Using Quantum ESPRESSO with PBE, we calculated the density, band gap and mean nearest-neighbour distance of 12 crystals of space group Cm that contain nitrogen. Here are the numbers. PBE typically underestimates band gaps relative to measured values.

```json
[
  {"crystal": "B2AsN", "density (g/cm³)": 4.20, "band gap (eV)": 0.000, "mean nearest-neighbour distance (Å)": 1.648},
  {"crystal": "Sc2AlGaB2N6", "density (g/cm³)": 3.85, "band gap (eV)": 2.135, "mean nearest-neighbour distance (Å)": 1.734},
  {"crystal": "GaIn2BN4", "density (g/cm³)": 6.15, "band gap (eV)": 0.388, "mean nearest-neighbour distance (Å)": 1.811},
  {"crystal": "Al2GaN3", "density (g/cm³)": 4.16, "band gap (eV)": 3.166, "mean nearest-neighbour distance (Å)": 1.913},
  {"crystal": "Sc3AlGa2N6", "density (g/cm³)": 4.18, "band gap (eV)": 2.421, "mean nearest-neighbour distance (Å)": 1.988},
  {"crystal": "AlGa5P2N4", "density (g/cm³)": 4.79, "band gap (eV)": 0.000, "mean nearest-neighbour distance (Å)": 2.032},
  {"crystal": "Al3Ga3As2N4", "density (g/cm³)": 4.70, "band gap (eV)": 0.000, "mean nearest-neighbour distance (Å)": 2.049},
  {"crystal": "ZnIn4SnN6", "density (g/cm³)": 6.60, "band gap (eV)": 0.000, "mean nearest-neighbour distance (Å)": 2.105},
  {"crystal": "ZrTa2CN2", "density (g/cm³)": 11.00, "band gap (eV)": 0.000, "mean nearest-neighbour distance (Å)": 2.118},
  {"crystal": "WMo7N8", "density (g/cm³)": 9.92, "band gap (eV)": 0.000, "mean nearest-neighbour distance (Å)": 2.153},
  {"crystal": "WMoN2", "density (g/cm³)": 12.53, "band gap (eV)": 0.000, "mean nearest-neighbour distance (Å)": 2.162},
  {"crystal": "HfTa2Nb4N7", "density (g/cm³)": 10.91, "band gap (eV)": 0.000, "mean nearest-neighbour distance (Å)": 2.184}
]
```

Crystals with a larger mean nearest-neighbour distance tend to have a higher density as well, though not in every case. For Al2GaN3 against B2AsN it works the other way: the larger mean nearest-neighbour distance belongs to Al2GaN3 (1.913 Å against 1.648 Å), but the density of Al2GaN3 is lower (4.16 g/cm³ against 4.20 g/cm³). A good pair to compare is ZnIn4SnN6 and ZrTa2CN2. Their mean nearest-neighbour distances are close, at 2.105 Å and 2.118 Å, while their densities are well apart, at 6.60 g/cm³ and 11.00 g/cm³.